The table holds calculated band gap, ionisation energy and surface energy. It covers 13 films with (100) faces. The calculations used r2SCAN in GPAW 26.7.0.

<table>
<tr><th>crystal</th><th>crystal structure</th><th>film</th><th>band gap (eV)</th><th>ionisation energy (eV)</th><th>surface energy (J/m²)</th></tr>
<tr><td>HfSnO4(100)</td><td>Cmmm</td><td>6.8 Å</td><td>2.4</td><td>8.0</td><td>1.0</td></tr>
<tr><td>Cd3Se2S(100)</td><td>Imm2</td><td>4.3 Å</td><td>2.3</td><td>6.1</td><td>0.3</td></tr>
<tr><td>Mg4HgTe5(100)</td><td>I-4</td><td>20.4 Å</td><td>1.9</td><td>5.8</td><td>0.5</td></tr>
<tr><td>CdHgS2(100)</td><td>Pca2_1</td><td>3.6 Å</td><td>1.7</td><td>5.7</td><td>0.3</td></tr>
<tr><td>CsCSN(100)</td><td>Pnma</td><td>7.9 Å</td><td>4.8</td><td>5.7</td><td>0.1</td></tr>
<tr><td>AlInAsP(100)</td><td>Pmn2_1</td><td>6.1 Å</td><td>1.0</td><td>5.6</td><td>0.8</td></tr>
<tr><td>Al2GaSbAs2(100)</td><td>I-4m2</td><td>4.2 Å</td><td>1.5</td><td>5.3</td><td>0.6</td></tr>
<tr><td>SnPb2Se3(100)</td><td>I4/mmm</td><td>4.3 Å</td><td>1.6</td><td>4.9</td><td>0.2</td></tr>
<tr><td>In3SbAsP(100)</td><td>Imm2</td><td>8.7 Å</td><td>0.9</td><td>4.9</td><td>0.5</td></tr>
<tr><td>ZrSiSe(100)</td><td>P4/nmm</td><td>7.2 Å</td><td>0.2</td><td>4.8</td><td>1.6</td></tr>
<tr><td>K2HBrO(100)</td><td>P2_1/m</td><td>6.3 Å</td><td>4.0</td><td>4.7</td><td>0.2</td></tr>
<tr><td>SnPbTeS(100)</td><td>Pmmn</td><td>4.4 Å</td><td>1.0</td><td>4.5</td><td>0.2</td></tr>
<tr><td>Na2TeO3(100)</td><td>Pma2</td><td>21.2 Å</td><td>3.0</td><td>4.2</td><td>0.4</td></tr>
</table>

Sorting by band gap gives no clear order in the ionisation energy. Of all entries, HfSnO4(100) has the highest ionisation energy: 8.0 eV. At the other end is Na2TeO3(100), with 4.2 eV.